### Table of defect formation energy and density of states near the Fermi level for copper vacancies

This page collects the defect formation energy and density of states near the Fermi level of 13 copper vacancies, as calculated with PBEsol in VASP.

| crystal | crystal structure | defect | defect formation energy (eV) | DOS within 0.4 eV of the Fermi level (states/eV per atom) |
|---|---|---|---|---|
| Ti2AlCu | Cmmm | Cu vacancy, cell of 31 atoms | 2.11 | 1.02 |
| Hf2CoCu | P4/mmm | Cu vacancy, cell of 31 atoms | 0.99 | 0.89 |
| YCu5 | P6/mmm | Cu vacancy (8-fold site), cell of 35 atoms | 1.32 | 0.52 |
| Al4CuRu | I422 | Cu vacancy, cell of 23 atoms | 1.17 | 0.51 |
| Al4CoCu | P4/mmm | Cu vacancy, cell of 23 atoms | 0.78 | 0.46 |
| Cu3AsS4 | P-43m | Cu vacancy, cell of 31 atoms | 0.86 | 0.45 |
| CaCu5 | P6/mmm | Cu vacancy (8-fold site), cell of 35 atoms | 1.07 | 0.40 |
| Al4CuPt | I422 | Cu vacancy, cell of 23 atoms | 1.08 | 0.40 |
| Al2Cu | Cmmm | Cu vacancy, cell of 35 atoms | 0.82 | 0.36 |
| AlCuTe2 | P-3m1 | Cu vacancy, cell of 35 atoms | -0.34 | 0.34 |
| BaCu4As2 | R-3m | Cu vacancy (13-fold site), cell of 27 atoms | 0.27 | 0.30 |
| Ga2Cu | P4/mmm | Cu vacancy, cell of 23 atoms | 0.20 | 0.30 |
| AlCu | C2/m | Cu vacancy (site 3 of 3), cell of 29 atoms | 0.86 | 0.20 |

Crystals with a higher density of states near the Fermi level mostly show a higher defect formation energy as well, with some exceptions. Comparing the Cu vacancy in AlCuTe2 and the Cu vacancy in AlCu shows an exception. The density of states near the Fermi level is higher for the Cu vacancy in AlCuTe2 (0.34 states/eV per atom) than for the Cu vacancy in AlCu (0.20 states/eV per atom). The defect formation energy, however, is lower for the Cu vacancy in AlCuTe2 (-0.34 eV) than for the Cu vacancy in AlCu (0.86 eV). In this set, the Cu vacancy in AlCuTe2 has the lowest defect formation energy, at -0.34 eV, and the Cu vacancy in Ti2AlCu the highest defect formation energy, at 2.11 eV.